The following table summarises calculated band gap, lattice parameter a and density for 21 crystals of space group P-4m2, obtained with AM05 in Quantum ESPRESSO. Compared with measurement, band gaps from AM05 are usually too small.

```
crystal    band gap (eV)  a (Å)  density (g/cm³)
In4As3P              0.0  4.277            5.365
HfSnO4               1.9  3.558            8.878
TiSiC2               0.4  3.180            3.562
YGaN2                0.4  3.463            5.342
GaInAs2              0.0  4.153            5.441
Si3Ge                0.3  3.885            3.148
MoSiC2               0.0  3.117            5.299
GaInSb2              0.0  4.469            5.608
Li2MnCoP2            0.0  3.654            4.030
GeSiC2               1.4  3.158            4.663
Cd2SeS               0.7  4.222            5.243
Ga4As3P              0.7  3.968            5.028
Zn2TeSe              1.0  4.156            5.549
ZrHfO4               4.3  3.579            8.349
MgCdSe2              1.5  4.280            4.452
HfGeO4               1.2  3.409            8.363
Al4As3P              1.3  3.981            3.388
HfSiC2               0.0  3.293            7.351
GePb3                0.0  4.647            7.889
YNbO4                1.7  3.561            5.992
Li2HfCoP2            0.0  3.801            5.540
```

Here the band gap varies without any evident dependence on the lattice parameter a. Of the crystals listed, GePb3 has the largest lattice parameter a (4.647 Å), while the smallest lattice parameter a belongs to MoSiC2 (3.117 Å). Averaged over the 4 crystals that contain carbon, the lattice parameter a is 3.187 Å, compared with 3.945 Å for the others.